## Films with (010) faces, calculated electron affinity, band gap, mean nearest-neighbour distance and surface energy

Using VASP 6.6.1 with LDA, we computed the electron affinity, band gap, mean nearest-neighbour distance and surface energy of 12 films with (010) faces. The table gives the values.

| crystal | crystal structure | film | electron affinity (eV) | band gap (eV) | mean nearest-neighbour distance (Å) | surface energy (J/m²) |
|---|---|---|---|---|---|---|
| ZrHfO4(010) | Pmmn | 7.1 Å | 2.6 | 3.4 | 2.00 | 1.410 |
| SiO2(010) | Cc | 4.3 Å | 3.2 | 5.4 | 1.63 | 0.668 |
| MgZn2S3(010) | Cm | 5.7 Å | 3.5 | 2.5 | 2.27 | 0.710 |
| MgZnO2(010) | Cm | 8.1 Å | 3.8 | 2.1 | 1.90 | 1.450 |
| GaAl3As4(010) | Cm | 8.0 Å | 4.1 | 1.5 | 2.41 | 0.790 |
| ZnCd2Hg3Te6(010) | Cm | 13.5 Å | 4.4 | 0.8 | 2.69 | 0.276 |
| Al3Sb2As(010) | Imm2 | 19.0 Å | 4.6 | 0.5 | 2.52 | 0.709 |
| TiO2(010) | Pbcn | 8.1 Å | 4.9 | 2.6 | 1.83 | 1.249 |
| AlIn2As2P(010) | Cm | 6.2 Å | 5.0 | 0.4 | 2.44 | 0.809 |
| Ta2O5(010) | Cmmm | 19.3 Å | 5.0 | 0.9 | 1.92 | 0.905 |
| NbAlO4(010) | Cmmm | 9.7 Å | 5.9 | 1.4 | 1.89 | 0.698 |
| SnSiO4(010) | Cmmm | 12.8 Å | 5.9 | 1.6 | 1.84 | 1.470 |

There was a general trend in the table for the mean nearest-neighbour distance to be smaller when the band gap was larger. An exception to this was found in ZrHfO4(010) compared with SnSiO4(010): 3.4 eV against 1.6 eV for the band gap, which is larger for ZrHfO4(010), but 2.00 Å against 1.84 Å for the mean nearest-neighbour distance, which is larger for ZrHfO4(010).

Likewise, MgZn2S3(010) had a larger band gap than NbAlO4(010), 2.5 eV as opposed to 1.4 eV, while the mean nearest-neighbour distance of MgZn2S3(010) was larger than that of NbAlO4(010), 2.27 Å as opposed to 1.89 Å. At the top of the range for band gap was SiO2(010) with 5.4 eV. At the bottom was AlIn2As2P(010) with 0.4 eV. The 3 crystals that contain arsenic had a mean band gap of 0.8 eV, the others one of 2.3 eV.